Worked example: volume per atom, formation energy and density of crystals that contain hafnium

For 11 crystals that contain hafnium, the volume per atom, formation energy and density are given in the following table. The values were obtained from calculations with LDA in SIESTA 5.4.2. The column of mean atomic mass was not produced by the calculations. It is simply worked out from the formula. LDA usually gives volumes slightly smaller than measured, and therefore densities that are slightly too high. Some of the crystals considered here exist only on paper, and calculations of this kind cannot show whether all of them can be made.

```
crystal     structure  volume per atom (Å³)  formation energy (eV/atom)  mean atomic mass (u)  density (g/cm³)
HfSiO4           Ima2                 24.38                     -3.2662                    45              3.1
HfSnS4           C2/m                 21.10                     -1.1975                    71              5.6
ZrHfTe2SeS         Pm                 24.82                     -1.2543                   106              7.1
Hf2TiVO8         Imm2                 10.92                     -3.5213                    49              7.4
HfSiC2            R3m                 12.72                     -0.0367                    58              7.5
HfCl             R-3m                 20.26                     -1.5745                   107              8.8
HfIn3N4         Pm-3m                 12.46                     -0.5929                    72              9.6
ZrHf2TiWN5       Imm2                 10.59                     -2.0222                    75             11.8
HfTi2W3N6        P3m1                  9.88                     -1.4957                    76             12.7
HfAlIrRu        F-43m                 14.74                     -0.9805                   125             14.0
Hf2W3N5        I4/mmm                 10.42                     -1.2494                    98             15.6
```

For ZrHfTe2SeS, the volume per atom is largest in the table, at 24.82 Å³. For HfTi2W3N6, it is smallest, at 9.88 Å³. When the crystals are compared in pairs, the one with the larger volume per atom usually has the lower density.

An exception to this tendency is formed by HfAlIrRu and Hf2TiVO8. The volume per atom of HfAlIrRu is larger (14.74 Å³ against 10.92 Å³), yet its density (14.0 g/cm³) is higher than that of Hf2TiVO8 (7.4 g/cm³). Density is mean atomic mass divided by volume per atom. HfAlIrRu has the larger volume per atom, but its mean atomic mass of 125 u exceeds the 49 u of Hf2TiVO8, and this makes HfAlIrRu the denser crystal. For the 4 crystals that contain nitrogen, the volume per atom averages 10.84 Å³. The remaining crystals average 18.42 Å³.